### Calculated substitution energy, distance to the site's neighbours and maximum gap near the Fermi level of manganese-doped crystals

Here I collect 7 manganese-doped crystals together with their substitution energy, distance to the site's neighbours and maximum gap near the Fermi level. All values come from my own PBEsol calculations in GPAW.

```
crystal,crystal structure,defect,substitution energy (eV),mean distance to neighbours (Å),max. gap near the Fermi level (eV)
YF3,ReO3 type,"Mn-doped, cell of 32 atoms",8.0,2.0004,1.7
LiGa2AgTe4,I-4,"Mn-doped, cell of 32 atoms",1.1,2.6457,0.7
HfSiO4,I4_1/amd,"Mn-doped, cell of 36 atoms",9.4,2.1649,2.1
SiS2,I-42d,"Mn-doped, cell of 24 atoms",1.8,2.1764,0.6
BiSbTe3,–,"Mn-doped, sheet, cell of 20 atoms",0.8,2.7845,0.3
LiH,R-3m,"Mn-doped, −2.4% biaxial strain in the (111) plane, cell of 32 atoms",1.6,1.7211,1.6
CsLi2Cl3,Cmcm,"Mn-doped, cell of 24 atoms",4.1,2.5199,1.5
```

Where the substitution energy is higher, the maximum gap near the Fermi level is mostly larger as well. Compare Mn-doped SiS2 and Mn-doped LiGa2AgTe4. The substitution energy is 1.8 eV for Mn-doped SiS2 and 1.1 eV for Mn-doped LiGa2AgTe4, the maximum gap near the Fermi level 0.6 eV and 0.7 eV. Here the crystal with the higher substitution energy has the smaller maximum gap near the Fermi level, contrary to the trend. I find the largest maximum gap near the Fermi level for Mn-doped HfSiO4, at 2.1 eV, and the smallest for Mn-doped BiSbTe3, at 0.3 eV. For the defect energies, atoms are exchanged with the pure elements, and the defects are neutral.